## Band gaps across crystals that contain magnesium

I ran TPSS calculations in VASP 6.6.1 for 7 crystals that contain magnesium, and the table collects the resulting band gaps. The atomic positions and cell shapes were taken from a prior r2SCAN relaxation. The mean atomic mass column comes from the chemical formula alone, not from the calculations.

```
crystal,structure,mean atomic mass (u),band gap (eV)
KMgF3,cubic perovskite,24.1,7.696
Mg4SiSnO8,P3m1,26.6,3.185
Mg2CdWO6,Imm2,44.1,1.976
Mg2Hg3O5,Imm2,73.0,0.424
MgHg5Se3S3,P3m1,113.4,0.000
MgZnGeSb2,P-6m2,81.2,0.000
MgHf4Pt,C2/m,155.6,0.000
```

On the whole, the band gap goes down as the mean atomic mass goes up: where the mean atomic mass is higher, the band gap is usually smaller.